## Results for crystals of space group P4/nmm: elastic constant C13, elastic constant C11 and volume per atom

Listed below are the elastic constant C13, elastic constant C11 and volume per atom of 16 crystals of space group P4/nmm, as calculated with PET-MAD-S 1.6 in UPET.

| crystal | C13 (GPa) | C11 (GPa) | volume per atom (Å³) |
|---|---|---|---|
| WS3 | 16.21 | 136.4 | 28.28 |
| ZrAuPb2 | 46.86 | 86.7 | 23.67 |
| ZrPdPb2 | 55.94 | 96.4 | 22.53 |
| LaGaPd2Sb | 76.50 | 127.8 | 21.24 |
| CsLaMoO5 | 17.02 | 103.7 | 18.95 |
| ZrSiSe | 64.64 | 202.1 | 18.77 |
| HfPdGe | 107.76 | 95.2 | 18.26 |
| ThCu2Ge2 | 87.50 | 165.3 | 17.48 |
| NbPd | 135.39 | 207.2 | 16.58 |
| TiRuGe | 103.81 | 229.8 | 16.15 |
| TaCu | 118.18 | 171.6 | 15.01 |
| LiBe2Ge2 | 34.01 | 118.8 | 14.44 |
| TaNbN | 152.03 | 413.3 | 13.03 |
| TaRuN | 146.96 | 451.1 | 11.92 |
| VAlN | 99.97 | 329.8 | 10.97 |
| InAlN2 | 135.63 | 437.3 | 10.64 |

Crystals with a larger volume per atom mostly have a lower elastic constant C11. An exception: WS3 has a volume per atom of 28.28 Å³ and HfPdGe one of 18.26 Å³, so the volume per atom of WS3 is larger. Even so, the elastic constant C11 of WS3 (136.4 GPa) is higher than that of HfPdGe (95.2 GPa). The mean elastic constant C11 is 407.9 GPa for the 4 crystals that contain nitrogen and 145.1 GPa for all others. Looking at the elastic constant C11 column, the values range from 86.7 GPa for ZrAuPb2 up to 451.1 GPa for TaRuN.